# Calculated effective hole mass and band gap in crystals that contain gallium

Calculated effective hole mass and band gap are given here for 8 crystals that contain gallium. The method is PBE+D3(BJ), and the program is GPAW.

| crystal | structure | hole mass (mₑ) | band gap (eV) |
|---|---|---|---|
| GaIn3Se3S | Pm | 0.1 | 0.395 |
| Ga2In6Se5S3 | P3m1 | 0.2 | 0.460 |
| Ga8Te3Se3S2 | Pm | 0.2 | 0.533 |
| Al2Ga2AsP3 | Pm | 0.2 | 1.296 |
| Al6Ga2Te3Se5 | Pm | 0.3 | 0.881 |
| Al5Ga3Te2Se3S3 | P3m1 | 0.3 | 0.580 |
| Ga2In2TeS3 | Cm | 0.3 | 0.707 |
| GaTeCl | Pnnm | 0.4 | 2.149 |

Crystals with a larger band gap mostly have a larger effective hole mass as well. The rule has exceptions. The tendency fails for Al2Ga2AsP3 and Al5Ga3Te2Se3S3. The band gap is 1.296 eV for Al2Ga2AsP3 and 0.580 eV for Al5Ga3Te2Se3S3. The effective hole mass is 0.2 mₑ for Al2Ga2AsP3 and 0.3 mₑ for Al5Ga3Te2Se3S3, so that of Al2Ga2AsP3 is smaller. The 5 crystals that contain sulfur have a mean band gap of 0.535 eV. For the others the mean is 1.442 eV. At 2.149 eV, GaTeCl has the largest band gap in the table. At the other end stands GaIn3Se3S, with 0.395 eV.